Calculated band gap and lattice parameter c of crystals of space group P2/c

We calculate the band gap and lattice parameter c of 6 crystals of space group P2/c with optB88-vdW in SIESTA 5.4.2, and the table below gives the results. We add the mean atomic mass from the formula. It is not a result of the calculations.

\begin{tabular}{lrrr}
\hline
crystal & mean atomic mass (u) & band gap (eV) & c (Å) \\
\hline
AlAgMo2O8 & 38 & 1.6 & 4.90 \\
AlAgW2O8 & 53 & 2.2 & 4.93 \\
HfTiO4 & 48 & 2.8 & 5.77 \\
HfGeO4 & 53 & 3.0 & 5.72 \\
ZrCl4 & 47 & 3.4 & 6.20 \\
HfCl4 & 64 & 3.8 & 6.16 \\
\hline
\end{tabular}

The band gap tends to rise with the lattice parameter c: where the lattice parameter c is larger, the band gap is mostly larger too. The tendency does not hold for HfTiO4 and HfGeO4. Although HfTiO4 has the larger lattice parameter c of the two, 5.77 Å against 5.72 Å, its band gap of 2.8 eV is smaller than the 3.0 eV of HfGeO4. Among the crystals that contain hafnium, 3 in all, the mean lattice parameter c is 5.88 Å. For the rest it is 5.34 Å. ZrCl4 has the largest lattice parameter c in the table, 6.20 Å, and AlAgMo2O8 has the smallest lattice parameter c, 4.90 Å.